### Elastic constant C12, density, elastic constant C13 and mean nearest-neighbour distance of crystals that contain copper

The following table gives the elastic constant C12, density, elastic constant C13 and mean nearest-neighbour distance for 13 crystals that contain copper. Every entry is the result of a PET-OMAD-S calculation performed with UPET 0.3.1.

| crystal | structure | C12 (GPa) | density (g/cm³) | C13 (GPa) | mean nearest-neighbour distance (Å) |
|---|---|---|---|---|---|
| TaCu2Ir | P4/mmm | 250.32 | 15.16 | 159.83 | 2.6289 |
| Ga2CuIr | P4/mmm | 202.44 | 12.16 | 151.74 | 2.5962 |
| Al3Cu3Ir2 | P3m1 | 115.26 | 9.63 | 138.04 | 2.4692 |
| Al7Cu3Ir2Ru2 | P4mm | 132.03 | 8.77 | 127.48 | 2.5455 |
| In2CuSn2 | I4/mmm | 41.97 | 7.76 | 46.17 | 2.9929 |
| InCu6AuS4 | R-3 | 59.13 | 7.32 | 45.83 | 2.4080 |
| LiCuSb | P6_3mc | 53.65 | 6.10 | 45.54 | 2.6152 |
| CuI | wurtzite | 39.13 | 5.98 | 34.18 | 2.5741 |
| GaCuSe2 | I-42d | 56.16 | 5.63 | 55.91 | 2.3945 |
| Al4CuRu | I422 | 125.36 | 5.00 | 50.18 | 2.5320 |
| CuS | wurtzite | 76.02 | 4.72 | 76.11 | 2.2142 |
| ZrZnCu2S4 | I-42m | 78.34 | 4.43 | 72.54 | 2.3006 |
| Al2CuAgS4 | I-42m | 71.31 | 3.81 | 68.03 | 2.2997 |

I find that elastic constant C13 and elastic constant C12 tend to rise together: where the elastic constant C13 is higher, the elastic constant C12 is usually higher as well. Consider CuS and Al4CuRu. The elastic constant C13 is 76.11 GPa for CuS and 50.18 GPa for Al4CuRu, so CuS has the higher elastic constant C13. Its elastic constant C12, however, is lower: 76.02 GPa, as against 125.36 GPa. The 4 crystals that contain iridium have a mean elastic constant C12 of 175.01 GPa, the others one of 66.79 GPa.